For 10 crystals of space group Cm I ran PBE+D4 calculations in CP2K 2026.2. The table shows the resulting band gap and volume per atom. The mean atomic mass column comes straight from the chemical formula, not from the calculations.

```
crystal       band gap (eV)  volume per atom (Å³)  mean atomic mass (u)
In2TeSe               0.196                  32.6                 109.1
Ga5In2Sb5As2          0.000                  28.7                  95.5
Al3GaInSb5            0.678                  30.2                  87.4
Al5In2Sb5P2           0.411                  27.8                  73.9
Ga7InAs7P             0.173                  23.3                  72.4
In2B5Sb5P2            0.000                  18.9                  68.2
Al3Ga3SbN5            0.000                  13.4                  40.2
Al2GaInN4             1.667                  11.9                  36.8
Al3Ga4P3N4            0.353                  14.4                  36.3
Al3Ga3AsN5            0.000                  12.6                  36.3
```

In this set, the volume per atom and the band gap don't seem to be connected in any obvious way. PBE+D4 usually gives smaller band gaps than experiment. Keep in mind that these calculations say nothing about whether every crystal here can be made. Some are only hypothetical.